# Computed density and density of states near the Fermi level for crystals that contain zirconium

Below are calculated values for 16 crystals that contain zirconium. The table gives the density and density of states near the Fermi level, computed with PW91 in GPAW 26.7.0. The mean atomic mass column is not computed. It is fixed by the chemical formula.

| crystal | structure | mean atomic mass (u) | density (g/cm³) | DOS within 0.2 eV of the Fermi level (states/eV per atom) |
|---|---|---|---|---|
| ZrCd2 | cubic Laves | 105.35 | 8.18 | 1.37 |
| ZrHfN2 | P-6m2 | 74.43 | 10.38 | 0.27 |
| ZrTaC2 | P4/mmm | 74.05 | 10.25 | 0.29 |
| ZrZn2 | cubic Laves | 73.99 | 7.32 | 1.28 |
| ZrTaB2 | P4/mmm | 73.45 | 9.22 | 0.33 |
| ZrNi2 | cubic Laves | 69.54 | 8.21 | 1.04 |
| Zr3TaAl2C2 | P3m1 | 66.58 | 6.69 | 0.36 |
| Zr4AlInC2 | P-6m2 | 66.34 | 6.17 | 0.32 |
| Zr4AlCdC2 | P-6m2 | 66.04 | 6.15 | 0.58 |
| Zr3TaC4 | Pm-3m | 62.83 | 8.38 | 0.20 |
| ZrN | rock salt | 52.62 | 7.26 | 0.34 |
| Zr3NbC4 | Pm-3m | 51.83 | 6.89 | 0.23 |
| ZrB | rock salt | 51.02 | 5.76 | 0.60 |
| Zr3VC4 | Pm-3m | 46.58 | 6.40 | 0.35 |
| ZrTiN2 | P-6m2 | 41.78 | 6.40 | 0.29 |
| ZrB2 | P6/mmm | 37.61 | 6.09 | 0.10 |

The density is highest for ZrHfN2 (10.38 g/cm³) and lowest for ZrB (5.76 g/cm³). In general, a higher mean atomic mass goes with a higher density.

Compare Zr4AlInC2 with Zr3NbC4. The mean atomic mass is 66.34 u for Zr4AlInC2 and 51.83 u for Zr3NbC4. The density is 6.17 g/cm³ for Zr4AlInC2 and 6.89 g/cm³ for Zr3NbC4, so it is lower for the crystal with the higher mean atomic mass. The atoms of Zr4AlInC2 are heavier than those of Zr3NbC4. Still, Zr4AlInC2 has the lower density. The reason is its volume per atom: 17.863 Å³ against 12.487 Å³. ZrTaC2 and ZrZn2 have nearly the same mean atomic mass, 74.05 u and 73.99 u. Their densities differ clearly, with 10.25 g/cm³ against 7.32 g/cm³. With PW91, volumes tend to be slightly too large. This makes the densities slightly too low.